# Computed minimum direct gaps in crystals of four elements

For 11 crystals of four elements I calculated the minimum direct gaps with PBEsol, using Quantum ESPRESSO, and the following table sets out the results. The column with the mean atomic mass needs no calculation, since the formula already fixes it. Keep in mind that some of these crystals exist only on paper, and calculations like these do not show which of them can be made.

| crystal | minimum direct gap (eV) | mean atomic mass (u) |
|---|---|---|
| HfTiW2O10 (Pmm2) | 0.407 | 53.9 |
| AlGaInAs3 (Cm) | 0.483 | 72.7 |
| HgPbSeS (Pmm2) | 0.899 | 129.7 |
| ZnBeHgTe3 (Cm) | 0.934 | 109.6 |
| YNbPb2O6 (P4/mmm) | 1.055 | 69.2 |
| Zn4SiSnO8 (C2/m) | 1.392 | 38.3 |
| Al2GaInS6 (R3) | 1.759 | 43.1 |
| BaCaTi2O6 (Fm-3m) | 1.825 | 36.9 |
| Na2ZrMoO6 (R3) | 2.042 | 32.9 |
| NbVIn2O8 (P2) | 2.206 | 41.8 |
| La2MgTiO6 (P2_1/c) | 3.266 | 44.6 |

At one end of the range in minimum direct gap stands La2MgTiO6 with 3.266 eV, at the other HfTiW2O10 with 0.407 eV. Where the mean atomic mass is higher, the minimum direct gap is mostly smaller. Compare ZnBeHgTe3 and HfTiW2O10. The mean atomic mass is 109.6 u for ZnBeHgTe3 and 53.9 u for HfTiW2O10, the minimum direct gap 0.934 eV and 0.407 eV. Here the crystal with the higher mean atomic mass has the larger minimum direct gap, contrary to the trend. Another exception I want to point out is La2MgTiO6 against Zn4SiSnO8: La2MgTiO6 has the higher mean atomic mass (44.6 u versus 38.3 u), but its minimum direct gap of 3.266 eV is larger than the 1.392 eV of Zn4SiSnO8.